Crystals of space group R-3m: maximum zone-centre phonon frequency without LO shift, Poisson's ratio and elastic constant C13

The following table gives calculated values for the maximum zone-centre phonon frequency without LO shift, Poisson's ratio and elastic constant C13 of 11 crystals of space group R-3m. All values come from SevenNet-l3i5 calculations performed in SevenNet.

| crystal | max. phonon at Γ, no LO shift (cm⁻¹) | Poisson's ratio | C13 (GPa) |
|---|---|---|---|
| Hf3TiC4 | 722.5 | 0.2099 | 137 |
| Hf4TiC5 | 698.8 | 0.2095 | 135 |
| AlIn4N5 | 642.3 | 0.3003 | 110 |
| Nb3N2 | 570.2 | 0.3461 | 167 |
| EuAgO2 | 506.5 | 0.3871 | 69 |
| MgGeO2 | 506.1 | 0.3600 | 168 |
| Al2Co3Cu3 | 325.8 | 0.3954 | 98 |
| Mn2HgIr4Ge | 314.8 | 0.3972 | 76 |
| Zr2TeS3 | 312.0 | 0.3012 | 27 |
| Cs2LiLuCl6 | 295.9 | 0.3034 | 10 |
| Cs2Pb3Bi | 60.1 | 0.3621 | 20 |

As a rule, those crystals whose maximum zone-centre phonon frequency without LO shift is higher also have an elastic constant C13 that is higher. An exception is Hf4TiC5 compared with MgGeO2. Its maximum zone-centre phonon frequency without LO shift is higher: 698.8 cm⁻¹ versus 506.1 cm⁻¹. Its elastic constant C13 is lower: 135 GPa versus 168 GPa.